This memo reports band gap, elastic constant C44 and Young's modulus for 8 crystals that contain caesium. All values come from PBEsol calculations in GPAW. Calculated with PBEsol, band gaps usually fall below measured ones.

\begin{tabular}{lrrrr}
\hline
crystal & structure & band gap (eV) & C44 (GPa) & Young's modulus (GPa) \\
\hline
CsScBr3 & cubic perovskite & 0.0 & 13 & 44.9 \\
CsCdSb & P4/nmm & 0.0 & 6 & 26.5 \\
CsCdP & P4/nmm & 0.4 & 13 & 39.7 \\
CsTiTlBr6 & P3m1 & 1.5 & 1 & 9.9 \\
CsMnF3 & cubic perovskite & 1.7 & 31 & 80.7 \\
CsNaH2 & R-3m & 2.0 & 12 & 19.0 \\
CsCdF3 & cubic perovskite & 3.2 & 21 & 70.0 \\
CsI & rock salt & 3.9 & 2 & 11.7 \\
\hline
\end{tabular}

The Young's modulus ranges from 9.9 GPa for CsTiTlBr6 up to 80.7 GPa for CsMnF3. The elastic constant C44 and the Young's modulus mostly increase together across the table. One exception is CsNaH2 compared with CsCdSb. Its elastic constant C44 is higher (12 GPa against 6 GPa), while its Young's modulus is lower (19.0 GPa against 26.5 GPa).